**Calculated volume per atom and formation energy of crystals that contain bismuth**

This table gives calculated volume per atom and formation energy for 12 crystals that contain bismuth. The method is SevenNet-l3i5+D3(BJ), and the calculations were done in SevenNet 0.13.0. The mean atomic mass comes from the formula alone, not from the calculations.

```
crystal       structure  volume per atom (Å³)  formation energy (eV/atom)  mean atomic mass (u)
GaBiCS              R3m                 21.64                      0.2258                 80.69
BiSb3Te6            R3m                 31.92                     -0.1685                133.99
Bi5SbTe9             Cm                 33.20                     -0.2321                154.34
BiSb3Te4Se2          Cm                 30.14                     -0.2342                124.26
Bi2Sb2Te3Se3         Cm                 30.26                     -0.2554                128.12
BiSbTe2Se           R3m                 30.63                     -0.2615                132.98
Bi4Te2SeS3           Pm                 28.70                     -0.3322                126.63
CuBiCl4            C2/m                 25.21                     -0.8081                 69.05
BiOF               Pbcm                 14.89                     -1.9264                 81.33
SrBiS2F          P4/nmm                 22.51                     -1.9302                 75.94
NaTi2BiO6          P4mm                 12.39                     -2.4812                 42.37
Y4NbBi2SbO14       C2/m                 13.99                     -2.6060                 55.10
```

GaBiCS has the highest formation energy in the table, 0.2258 eV/atom. The lowest formation energy belongs to Y4NbBi2SbO14, at -2.6060 eV/atom. The formation energy mostly follows the mean atomic mass. A higher mean atomic mass usually comes with a higher formation energy. Compare BiSbTe2Se with GaBiCS. With 132.98 u against 80.69 u, BiSbTe2Se has the higher mean atomic mass. Its formation energy, however, is lower, at -0.2615 eV/atom against 0.2258 eV/atom. Taken as a group, the 3 crystals that contain oxygen have a mean formation energy of -2.3379 eV/atom. The remaining crystals have a mean of -0.4440 eV/atom. GaBiCS and BiOF have nearly the same mean atomic mass, 80.69 u and 81.33 u, but clearly different formation energies: 0.2258 eV/atom and -1.9264 eV/atom.

Calculations of this kind do not show whether all of these crystals can be made. Some of them exist only on paper.